This data set lists the work function and surface energy of 19 films with (100) faces, all calculated with PBEsol in VASP 6.6.1.

| crystal | crystal structure | film | work function (eV) | surface energy (J/m²) |
|---|---|---|---|---|
| KCu3S2(100) | C2/m | 6.6 Å | 3.36 | 0.4 |
| Al4RuOs(100) | C2/m | 4.2 Å | 3.42 | 2.0 |
| NbW(100) | Cmmm | 4.8 Å | 3.79 | 3.5 |
| HfTi2Nb3C6(100) | C2/m | 13.3 Å | 3.90 | 1.9 |
| TaMo2(100) | Fmmm | 7.9 Å | 4.04 | 3.6 |
| WMo2(100) | Fmmm | 6.3 Å | 4.09 | 3.8 |
| ZrPtGe2(100) | Pmn2_1 | 8.1 Å | 4.20 | 1.4 |
| Ga3Sb2N(100) | I-4m2 | 7.8 Å | 4.29 | 0.2 |
| MnFeGe2(100) | P2_1 | 13.9 Å | 4.31 | 1.6 |
| InSb(100) | Imm2 | 8.4 Å | 4.45 | 0.5 |
| Ni4BiAs3(100) | Imm2 | 3.7 Å | 4.48 | 0.7 |
| Ag3Sn(100) | Pmmn | 7.2 Å | 4.50 | 0.8 |
| TiWO4(100) | Pmma | 3.9 Å | 4.50 | 0.7 |
| CdCoAs(100) | P4/nmm | 6.0 Å | 4.54 | 0.9 |
| Al5Cu3Ru2(100) | C2/m | 12.1 Å | 4.60 | 2.3 |
| Ni3Sn(100) | Pmmn | 8.4 Å | 4.84 | 1.7 |
| TiCoSi(100) | Pnma | 12.1 Å | 4.87 | 3.0 |
| NbVO4(100) | P-42_1m | 9.4 Å | 5.28 | 1.1 |
| OsO2(100) | rutile | 6.7 Å | 5.39 | 2.1 |

Of all crystals in the table, WMo2(100) has the highest surface energy (3.8 J/m²) and Ga3Sb2N(100) the lowest (0.2 J/m²). Comparing the surface energy with the work function across the table, no clear pattern appears.